Computed densities of states near the Fermi level across crystals that contain tin

Calculations with PBE in GPAW gave the densities of states near the Fermi level shown here. The set covers 9 crystals that contain tin. The crystal structures were relaxed beforehand with PBEsol. Mean atomic mass is a property of the formula, not an output of the calculations.

| crystal | mean atomic mass (u) | DOS within 0.2 eV of the Fermi level (states/eV per atom) |
|---|---|---|
| CoAuSn8 (C222) | 120.56 | 0.381 |
| V3Sn (P6_3/mmc) | 67.88 | 1.294 |
| CuPdSn2 (P-3m1) | 101.85 | 0.331 |
| CuAuSn2 (Imm2) | 124.48 | 0.310 |
| NiAg4PdSn2 (Pm) | 104.25 | 0.429 |
| NiAu3Sn4 (P-3m1) | 140.56 | 0.349 |
| LiSnSb (Cmc2_1) | 82.47 | 0.290 |
| GeSn2C (Pmn2_1) | 80.52 | 0.089 |
| AuPdSn2 (P-3m1) | 135.20 | 0.329 |

Top of the range in density of states near the Fermi level: V3Sn, 1.294 states/eV per atom. Bottom: GeSn2C, 0.089 states/eV per atom. Plotted against the mean atomic mass, the density of states near the Fermi level shows no clear pattern.